Distance to the site's neighbours and change in volume per atom in a set of point defects in crystals that contain silicon

For 9 point defects in crystals that contain silicon we calculated the distance to the site's neighbours and change in volume per atom with GFN1-xTB, using tblite 0.8.0, and the results are collected in the following table.

| crystal | crystal structure | defect | mean distance to neighbours (Å) | change in volume (%) |
|---|---|---|---|---|
| SiGe3 | P3m1 | In-doped, cell of 36 atoms | 2.71 | 0.33 |
| SiGe | Imm2 | As-doped, −1% biaxial strain in the (001) plane, cell of 32 atoms | 2.46 | −1.14 |
| Si5Sn3 | P3m1 | 20% Al | 2.54 | 3.03 |
| Si4Sn | I-4m2 | 6.25% Co | 2.32 | −4.75 |
| SiGe5 | P3m1 | B-doped, cell of 24 atoms | 2.24 | −3.67 |
| SiGeSn | P-3m1 | 12.5% P | 2.46 | −0.74 |
| Si2GeSn | Pmm2 | 6.25% B, +1.5% biaxial strain in the (001) plane | 2.16 | −1.77 |
| Si3Sn | R3m | P-doped, cell of 28 atoms | 2.47 | −0.75 |
| Co3RhSi4 | R3 | Ag-doped, +1.6% biaxial strain in the (0001) plane, cell of 32 atoms | 2.69 | 1.27 |

Of the crystals in the table, Si5Sn3 with 20% Al has the largest change in volume per atom, at 3.03 %, and Si4Sn with 6.25% Co has the smallest change in volume per atom, at −4.75 %. As a rule of thumb for this table, the change in volume per atom is larger in crystals whose distance to the site's neighbours is larger. The tendency does not hold everywhere. Compare In-doped SiGe3 and Si5Sn3 with 20% Al: the distance to the site's neighbours is 2.71 Å for In-doped SiGe3 and 2.54 Å for Si5Sn3 with 20% Al, while the change in volume per atom is 0.33 % for In-doped SiGe3 and 3.03 % for Si5Sn3 with 20% Al, so the change in volume per atom of In-doped SiGe3 is smaller. A similar exception appears for Si4Sn with 6.25% Co and Si2GeSn with 6.25% B. Here the distance to the site's neighbours of Si4Sn with 6.25% Co is larger, 2.32 Å against 2.16 Å for Si2GeSn with 6.25% B, but the change in volume per atom of Si4Sn with 6.25% Co is smaller: −4.75 % compared with −1.77 %.